## Computed formation energies of selected crystals of four elements

Calculated values of formation energies for 11 crystals of four elements follow. Method: LDA. Program: GPAW. Mean atomic mass is taken from the formula, not from the calculations.

```
crystal,structure,mean atomic mass (u),formation energy (eV/atom)
ZnHg3Pt3Sn,Pmm2,171,-0.09
In3Au2Pd2Sn,Amm2,134,-0.37
Ag2HgSiTe4,I-42m,119,-0.06
BaZrAg2Sb4,P4mm,116,-0.48
ZnAu2SnO4,P-3m1,80,-0.91
LaZn3As2P,P-6m2,74,-0.22
AlGaSbAs,R3m,73,-0.21
Ba2HfTiO6,Fm-3m,60,-3.60
Cu2GeSnO6,R3,41,-1.38
ZrTiCl2F2,P-3m1,41,-2.09
Li2ZnSnS4,I-42m,41,-0.98
```

Range of the formation energy: from −3.60 eV/atom for Ba2HfTiO6 to −0.06 eV/atom for Ag2HgSiTe4. In most cases, the formation energy is higher where the mean atomic mass is higher. Compare BaZrAg2Sb4 and AlGaSbAs: mean atomic mass 116 u against 73 u, formation energy −0.48 eV/atom against −0.21 eV/atom. Despite the higher mean atomic mass, BaZrAg2Sb4 has the lower formation energy. Of the listed crystals, 3 contain oxygen. Their mean formation energy is −1.96 eV/atom, against −0.56 eV/atom for the remainder.